Results for films that contain nitrogen: ionisation energy, electron affinity and band gap

Calculated values of ionisation energy, electron affinity and band gap for 7 films that contain nitrogen are given below. All runs used r2SCAN+D3(BJ) in VASP. Geometry: relaxed with PBE prior to the calculations recorded here.

```
crystal            crystal structure                     film  ionisation energy (eV)  electron affinity (eV)  band gap (eV)
Ga3InN4(10-10)                     –  11 Å, In at the surface                    4.90                   4.268          0.629
In2PN(11-20)                    P3m1                    7.8 Å                    5.45                   4.606          0.842
Zn3Si2GeN6(10-10)               P31m                    4.7 Å                    5.80                   4.547          1.255
GaN(10-10)                         –  11 Å, Ga at the surface                    5.90                   4.083          1.812
Al2GaAs2N(100)                  Imm2                    3.8 Å                    5.92                   3.357          2.564
Ge3N4(0001)                   P6_3/m                    7.8 Å                    6.19                   5.154          1.031
Si3N4(0001)                   P6_3/m                    5.9 Å                    6.40                   3.703          2.692
```

A higher ionisation energy tended to go with a larger band gap in this table. Ge3N4(0001) and GaN(10-10) were one exception. Although Ge3N4(0001) had the higher ionisation energy (6.19 eV, against 5.90 eV for GaN(10-10)), its band gap of 1.031 eV was smaller than the 1.812 eV of GaN(10-10). At the top of the range for band gap stood Si3N4(0001) with 2.692 eV, and at the bottom stood Ga3InN4(10-10) with 0.629 eV.